# Band gap and transverse speed of sound across crystals that contain oxygen

Below you'll find 13 crystals that contain oxygen with their band gap and transverse speed of sound. These are calculated values. The method was r2SCAN, run in the unnamed code. One limit applies to the whole list. The calculations do not show whether the crystals can be made, and some are only on paper.

<table>
<tr><th>crystal</th><th>structure</th><th>band gap (eV)</th><th>transverse speed of sound (km/s)</th></tr>
<tr><td>ScAl3O6</td><td>R-3</td><td>5.60</td><td>5.728</td></tr>
<tr><td>AlGaO3</td><td>R32</td><td>4.96</td><td>4.938</td></tr>
<tr><td>Al4SiSnO10</td><td>Amm2</td><td>4.48</td><td>4.842</td></tr>
<tr><td>LaYNb2O8</td><td>C2</td><td>4.18</td><td>3.051</td></tr>
<tr><td>YScO3</td><td>Pmn2_1</td><td>2.71</td><td>3.471</td></tr>
<tr><td>Mg2CdO3</td><td>P2_1/m</td><td>2.63</td><td>4.041</td></tr>
<tr><td>SiSn3O8</td><td>P2/m</td><td>2.25</td><td>4.142</td></tr>
<tr><td>Ti3GeO8</td><td>C2/m</td><td>1.86</td><td>5.164</td></tr>
<tr><td>BiVO4</td><td>P4/nbm</td><td>1.64</td><td>2.608</td></tr>
<tr><td>AgNbO3</td><td>Fd-3m</td><td>1.33</td><td>3.205</td></tr>
<tr><td>ZnCdSnO4</td><td>Pmma</td><td>1.14</td><td>2.839</td></tr>
<tr><td>Sn9Pb3O16</td><td>C222</td><td>0.51</td><td>1.662</td></tr>
<tr><td>Gd4BiSbO4</td><td>Pmmn</td><td>0.00</td><td>2.057</td></tr>
</table>

- Crystals with a higher transverse speed of sound mostly have a larger band gap as well. It is a tendency, not a strict rule.
- Against this, Ti3GeO8 has a higher transverse speed of sound than LaYNb2O8 (5.164 km/s against 3.051 km/s). Its band gap, 1.86 eV, is smaller than that of LaYNb2O8, 4.18 eV.
- The mean transverse speed of sound is 5.169 km/s for the 3 crystals that contain aluminium. It is 3.224 km/s for all others.
- The highest transverse speed of sound belongs to ScAl3O6, with 5.728 km/s. The lowest belongs to Sn9Pb3O16, with 1.662 km/s.